Computed density and volume per atom of crystals that contain lead

The table lists density and volume per atom for 10 crystals that contain lead, calculated at the MACE-MPA-0 level with MACE. The mean atomic mass needs no calculation of the crystal and is derived from the formula alone.

```
crystal,structure,density (g/cm³),volume per atom (Å³),mean atomic mass (u)
Sn4PbTe4Se,I4/mmm,6.6,32.198,127
Ge3PbTe4,Pm-3m,6.6,29.510,117
Cd5PbSe6,P3m1,5.4,31.828,104
Ge2PbSe3,P-3m1,6.5,25.004,98
MgPbS2,P-4m2,4.2,29.264,74
Sn2PbO4,P4_2/mbc,6.4,18.706,73
Sr2SnPbO6,P4/mmm,6.7,14.853,60
CaRu2PbO6,R3m,7.1,12.734,55
Na4PbO3,Cc,4.0,18.050,43
Sc2PbB2O7,R32,3.5,17.187,36
```

A higher mean atomic mass generally goes with a larger volume per atom across these crystals. The tendency does not hold for Sr2SnPbO6 and Na4PbO3. With a higher mean atomic mass (60 u against 43 u), Sr2SnPbO6 still has a smaller volume per atom (14.853 Å³ against 18.050 Å³). Sn4PbTe4Se has the largest volume per atom in the table (32.198 Å³), and CaRu2PbO6 has the smallest volume per atom (12.734 Å³). For the 5 crystals that contain oxygen, the mean volume per atom comes to 16.306 Å³, while the other crystals give 29.561 Å³.